I calculated the density, effective hole mass and mean nearest-neighbour distance of 6 crystals that contain vanadium with r2SCAN+D3(BJ) in the unnamed plane-wave code and list the results in the table below. Unlike the other columns, the mean atomic mass requires no calculation and is derived from the formula alone.

```
crystal	structure	density (g/cm³)	mean atomic mass (u)	hole mass (mₑ)	mean nearest-neighbour distance (Å)
Ta3VO10	Pm	6.725	53.8	2.44	1.836
V2Pd3S8	P-3m1	3.914	52.1	1.11	2.180
VAgO3	Fd-3m	5.786	41.4	0.78	1.984
Sc2TaVO8	I-4	5.883	37.5	2.20	1.865
Na3V6N11	P4bm	3.228	26.4	1.63	1.902
Mg2V2O7	C2/m	3.326	23.9	2.21	1.770
```

Of all entries, Ta3VO10 has the largest effective hole mass (2.44 mₑ) and VAgO3 the smallest (0.78 mₑ). As a rule, though not without exceptions, the crystals with a larger effective hole mass are those whose mean nearest-neighbour distance is smaller. An exception: Ta3VO10 has a larger effective hole mass than Mg2V2O7 (2.44 mₑ against 2.21 mₑ), yet its mean nearest-neighbour distance of 1.836 Å is larger than the 1.770 Å of Mg2V2O7.